## Crystals of space group I-4m2 and their elastic constant C12 and Young's modulus

What follows is a table of 10 crystals of space group I-4m2 with their elastic constant C12 and Young's modulus. None of the values is measured. All were calculated at the PET-OMAD-S level using UPET.

```
crystal     C12 (GPa)  Young's modulus (GPa)
GaIn2Sb3         21.0                  56.84
Ga3AsP2          27.5                 107.10
BeCd2Se3         30.9                  55.88
AlB2SbP2         37.0                 163.48
Zr2Al3Ga3        55.8                 168.97
YSc2InN4        101.0                 290.05
La3Ge2N3O4      137.6                 268.08
ZrNiRuSi2       148.0                 222.62
HfNiRuSi2       161.3                 223.62
TiNiRuSi2       170.1                 165.19
```

- No crystal in the table exceeds TiNiRuSi2 in elastic constant C12, which reaches 170.1 GPa there, and none falls below GaIn2Sb3, at 21.0 GPa.
- As a rule, though not a strict one, the crystals with a higher elastic constant C12 are also those with a higher Young's modulus.
- TiNiRuSi2 does not fit this tendency: its elastic constant C12 is higher than that of YSc2InN4 (170.1 GPa against 101.0 GPa), yet its Young's modulus is lower (165.19 GPa against 290.05 GPa).
- If we separate out the 3 crystals that contain silicon, their mean elastic constant C12 is 159.8 GPa, against 58.7 GPa for the rest.